## Calculated mean nearest-neighbour distance and formation energy of crystals of space group P6_3/mmc

We calculated the mean nearest-neighbour distance and formation energy for 10 crystals of space group P6_3/mmc using PET-MAD-S 1.6 in UPET, and the results are gathered in the table.

```
crystal  mean nearest-neighbour distance (Å)  formation energy (eV/atom)
YN                                     2.320                       -1.91
ScP                                    2.666                       -1.65
MgTe                                   2.820                       -0.99
LiBeAs                                 2.415                       -0.54
Ti2Ga                                  2.644                       -0.47
Ti3SiB2                                2.297                       -0.46
Na3Bi                                  3.203                       -0.41
PdGe                                   2.488                       -0.07
InSiPb                                 3.055                        0.43
Ir2N                                   2.228                        1.01
```

Knowing the formation energy of a crystal here tells you little about its mean nearest-neighbour distance, because the two do not track each other in any clear way. The highest formation energy in the table belongs to Ir2N, at 1.01 eV/atom. At the other end, YN has the lowest formation energy, at -1.91 eV/atom.